## Calculated densities of states near the Fermi level across crystals that contain vanadium

For 6 crystals that contain vanadium, we calculated densities of states near the Fermi level with TASK as implemented in VASP, and the results are collected below. The geometries come from an earlier relaxation with r2SCAN. The mean atomic mass simply comes from the formula and is not an output of the calculations.

| crystal | mean atomic mass (u) | DOS within 0.2 eV of the Fermi level (states/eV per atom) |
|---|---|---|
| VPt8 (I4/mmm) | 179.1 | 0.96 |
| Ta3VC4 (Pm-3m) | 80.2 | 0.42 |
| V3Co (Pm-3n) | 52.9 | 0.59 |
| HfNbV2N4 (P4/mmm) | 53.7 | 0.52 |
| VAg8 (I4/mmm) | 101.5 | 0.42 |
| V2GaC (P6_3/mmc) | 45.9 | 0.56 |

In this table, the density of states near the Fermi level and the mean atomic mass show no clear relation to each other.